For this table we took 10 crystals that contain nitrogen and ran MACE-MPA-0+D3(BJ) calculations in MACE to get their formation energy, volume per atom and density. The mean atomic mass in the table was not a calculated result. It followed directly from the formula.

```json
[
  {"crystal": "Sc3AlN4", "structure": "Cmmm", "formation energy (eV/atom)": -1.87, "volume per atom (Å³)": 10.514, "density (g/cm³)": 4.3, "mean atomic mass (u)": 27.2},
  {"crystal": "YScN2", "structure": "P-4m2", "formation energy (eV/atom)": -1.64, "volume per atom (Å³)": 16.119, "density (g/cm³)": 4.2, "mean atomic mass (u)": 40.5},
  {"crystal": "Sc2GaN3", "structure": "P-3m1", "formation energy (eV/atom)": -1.48, "volume per atom (Å³)": 10.584, "density (g/cm³)": 5.3, "mean atomic mass (u)": 33.6},
  {"crystal": "Y3InN4", "structure": "C2/c", "formation energy (eV/atom)": -1.38, "volume per atom (Å³)": 13.996, "density (g/cm³)": 6.5, "mean atomic mass (u)": 54.7},
  {"crystal": "ScGaN2", "structure": "R-3m", "formation energy (eV/atom)": -1.15, "volume per atom (Å³)": 10.266, "density (g/cm³)": 5.8, "mean atomic mass (u)": 35.7},
  {"crystal": "Sc3Ga2InN6", "structure": "C2/m", "formation energy (eV/atom)": -1.03, "volume per atom (Å³)": 11.002, "density (g/cm³)": 6.0, "mean atomic mass (u)": 39.4},
  {"crystal": "YInN2", "structure": "P-4m2", "formation energy (eV/atom)": -0.75, "volume per atom (Å³)": 17.115, "density (g/cm³)": 5.6, "mean atomic mass (u)": 57.9},
  {"crystal": "InAlN2", "structure": "Pmn2_1", "formation energy (eV/atom)": -0.75, "volume per atom (Å³)": 12.714, "density (g/cm³)": 5.5, "mean atomic mass (u)": 42.5},
  {"crystal": "B4PN3", "structure": "P-43m", "formation energy (eV/atom)": -0.60, "volume per atom (Å³)": 7.450, "density (g/cm³)": 3.2, "mean atomic mass (u)": 14.5},
  {"crystal": "Ga2BiN3", "structure": "Imm2", "formation energy (eV/atom)": -0.14, "volume per atom (Å³)": 13.832, "density (g/cm³)": 7.8, "mean atomic mass (u)": 65.1}
]
```

Looking down the density column, Ga2BiN3 came out on top with 7.8 g/cm³, while B4PN3 was at the other end with 3.2 g/cm³. When we lined up density against mean atomic mass, the crystals with a higher density mostly had a higher mean atomic mass too, though not in every case. One exception was Sc2GaN3 against YScN2. Sc2GaN3 had the higher density (5.3 g/cm³ against 4.2 g/cm³), yet its mean atomic mass was lower, 33.6 u against 40.5 u. The atoms of YScN2 were heavier than those of Sc2GaN3, yet YScN2 came out less dense. That was because each atom occupied more volume, 16.119 Å³ compared with 10.584 Å³. The 4 crystals that contain gallium had a mean density of 6.2 g/cm³, compared with 4.9 g/cm³ for the others.